Phosphorus-doped crystals, with calculated substitution energy and change in volume per atom

This table holds calculated substitution energy and change in volume per atom for 14 phosphorus-doped crystals. The method was HSE06, and the unnamed program.

| crystal | crystal structure | defect | substitution energy (eV) | change in volume (%) |
|---|---|---|---|---|
| BiVO4 | I4_1/amd | P-doped, cell of 36 atoms | 5.470 | 8.9 |
| LaVO4 | P2_1/c | P-doped, cell of 24 atoms | 6.048 | 6.2 |
| ZnGaNO | Pca2_1 | P-doped, cell of 32 atoms | 1.549 | 4.0 |
| BaGeB2O6 | R-3 | P-doped, cell of 40 atoms | 6.879 | 3.9 |
| BaBiO3 | R-3 | P-doped, cell of 30 atoms | 4.995 | 3.4 |
| Nb4N5 | I4/m | P-doped, cell of 36 atoms | 2.958 | 2.3 |
| GeO2 | P3_121 | P-doped, cell of 27 atoms | 0.493 | 0.3 |
| Nb3S4 | P6_3/m | P-doped, cell of 28 atoms | 0.602 | 0.0 |
| Ti5Se4 | I4/m | P-doped, cell of 27 atoms | 0.271 | -0.2 |
| TiFe4Si3 | P4/mmm | P-doped, cell of 32 atoms | 1.854 | -0.2 |
| LaAsO4 | I4_1/a | P-doped, cell of 60 atoms | -3.689 | -0.6 |
| InAs | rock salt | P-doped, cell of 32 atoms | 0.159 | -0.6 |
| Hf5Te4 | I4/m | P-doped, cell of 27 atoms | -0.445 | -1.1 |
| IrO2 | P4_2/mnm | P-doped, cell of 24 atoms | -2.710 | -3.3 |

In general, the change in volume per atom is larger where the substitution energy is higher. Compared with P-doped GeO2, P-doped TiFe4Si3 has a higher substitution energy, 1.854 eV against 0.493 eV. Its change in volume per atom, however, is smaller: -0.2 % against 0.3 %. Another exception is found for P-doped BaGeB2O6 and P-doped BiVO4. Although P-doped BaGeB2O6 has the higher substitution energy (6.879 eV, against 5.470 eV for P-doped BiVO4), its change in volume per atom of 3.9 % is smaller than that of P-doped BiVO4, which is 8.9 %. The change in volume per atom ranges from -3.3 % for P-doped IrO2 to 8.9 % for P-doped BiVO4.

Defect energies are for neutral defects, with atoms exchanged against the pure elements.